### Table of work function and density of states near the Fermi level for films with (001) faces

I ran r2SCAN calculations in the unnamed code for 10 films with (001) faces and collected their work function and density of states near the Fermi level in the table below. The geometries come from an earlier relaxation with PBE.

| crystal | crystal structure | film | work function (eV) | DOS within 0.2 eV of the Fermi level (states/eV per atom) |
|---|---|---|---|---|
| ZrHfN2(001) | Pmmn | 11.0 Å | 3.654 | 0.33 |
| Fe(001) | bcc | 12.7 Å | 3.739 | 0.63 |
| Al6Co(001) | C2/m | 19.0 Å | 4.045 | 0.45 |
| SrAg2Hg(001) | Cmcm | 3.8 Å | 4.060 | 0.49 |
| SrRuO3(001) | Pnma | 11.2 Å | 4.302 | 0.25 |
| NiSi(001) | Pnma | 11.2 Å | 4.522 | 0.38 |
| AlCo(001) | P2_13 | 6.9 Å | 4.540 | 1.10 |
| AlCu(001) | C2/m | 4.3 Å | 4.579 | 0.40 |
| VO2(001) | C2/m | 6.2 Å | 4.669 | 0.28 |
| TiPt8(001) | I4/mmm | 3.9 Å | 5.529 | 1.14 |

Within this table, the work function does not follow the density of states near the Fermi level in either direction. I find the highest density of states near the Fermi level for TiPt8(001), 1.14 states/eV per atom, and the lowest density of states near the Fermi level for SrRuO3(001), 0.25 states/eV per atom.